This file covers 6 films that contain oxygen. Their minimum direct gap, electron affinity and ionisation energy are results of calculations with revPBE in SIESTA 5.4.2, not measured values. Prior to these calculations, all structures had been relaxed using r2SCAN.

```
crystal	crystal structure	film	minimum direct gap (eV)	electron affinity (eV)	ionisation energy (eV)
HfSnO4(110)	I4_1md	9.7 Å	2.490	5.04	7.535
NbAlO4(010)	Pbcn	16.9 Å	2.659	3.90	6.493
Na3PN2O6(010)	Imm2	15.7 Å	2.391	2.61	4.946
Sc2TaNbO8(001)	Immm	6.8 Å	3.194	3.68	6.657
ZrSO(101)	P4/nmm	9.3 Å	1.392	3.70	5.087
CdSnO3(11-20)	R-3	5.5 Å	1.475	4.83	6.302
```

In general, a larger minimum direct gap is accompanied by a higher ionisation energy, with some exceptions. NbAlO4(010) and HfSnO4(110) run against the tendency: with a minimum direct gap of 2.659 eV against 2.490 eV, NbAlO4(010) has the larger minimum direct gap, whereas its ionisation energy, 6.493 eV against 7.535 eV, is lower. Sc2TaNbO8(001) shows the largest minimum direct gap in the set, 3.194 eV, while ZrSO(101) shows the smallest, 1.392 eV.